### Sheets that contain sulfur compared by effective electron mass, ionisation energy and electron affinity

This table holds 7 sheets that contain sulfur. Each row gives the effective electron mass, ionisation energy and electron affinity, calculated with r2SCAN+D3(BJ) in VASP.

```
crystal,form,electron mass (mₑ),ionisation energy (eV),electron affinity (eV)
Bi2Sb2Te5S,single layer,0.1,5.22,4.338
In4Se3S,2 layers,0.2,5.99,4.382
MoS2,single layer,0.4,6.11,4.335
HfS2,3 layers,0.5,6.68,5.119
ZrS2,2 layers,0.5,6.76,5.298
Sb2S2O,single layer,0.6,5.55,3.326
NbSeSBr2,2 layers,1.0,5.72,4.372
```

The ionisation energy of ZrS2 is 6.76 eV. This is the highest value here. The lowest value belongs to Bi2Sb2Te5S, at 5.22 eV. The ionisation energy and the electron affinity tend to rise together. A higher ionisation energy usually goes with a larger electron affinity. An exception is MoS2 against NbSeSBr2. Its ionisation energy is higher (6.11 eV against 5.72 eV), yet its electron affinity is smaller (4.335 eV against 4.372 eV).